Values of elastic constant C11, density and elastic constant C44 for 11 crystals that contain nickel are given below. They were calculated with MACE 0.3.16 at the MACE-MPA-0 level. Mean atomic masses are given from the formula and are not calculation results.

```
crystal                mean atomic mass (u)  C11 (GPa)  density (g/cm³)  C44 (GPa)
YTaNi2Sn2 (R3m)                       104.1        192              8.8       57.5
NiSnSb (half-Heusler)                  99.7        140              7.6        6.1
Hf4Ni7Ge6 (Im-3m)                      91.8        266             10.5       78.2
InNi4Ag (P-6m2)                        76.2        133              9.2       10.9
CoNi2Mo2 (I4mm)                        73.6        313              9.6      104.3
AlNi6Sn2 (P-62m)                       68.5        225              8.4       51.4
LiNi2Sn (Heusler)                      60.8        126              7.5       76.8
NbNiSi (half-Heusler)                  59.9        269              6.6       70.6
ScNiAs (half-Heusler)                  59.5        209              6.0       77.9
Ni7Cu (Fm-3m)                          59.3        268              8.9      128.8
MgNiO2 (Fd-3m)                         28.7        289              4.9      114.4
```

A higher elastic constant C11 tends to go with a higher elastic constant C44. This is a tendency, not a strict rule. Compare AlNi6Sn2 with LiNi2Sn. The elastic constant C11 is 225 GPa for AlNi6Sn2 and 126 GPa for LiNi2Sn. The elastic constant C44 is 51.4 GPa for AlNi6Sn2 and 76.8 GPa for LiNi2Sn, so AlNi6Sn2 has the lower elastic constant C44 despite its higher elastic constant C11. Hf4Ni7Ge6 and Ni7Cu are close in elastic constant C11 (266 GPa, 268 GPa) but not in elastic constant C44 (78.2 GPa, 128.8 GPa). The elastic constant C11 ranges from 126 GPa for LiNi2Sn to 313 GPa for CoNi2Mo2. The mean elastic constant C11 is 171 GPa for crystals that contain tin, of which there are 4. For the rest it is 250 GPa.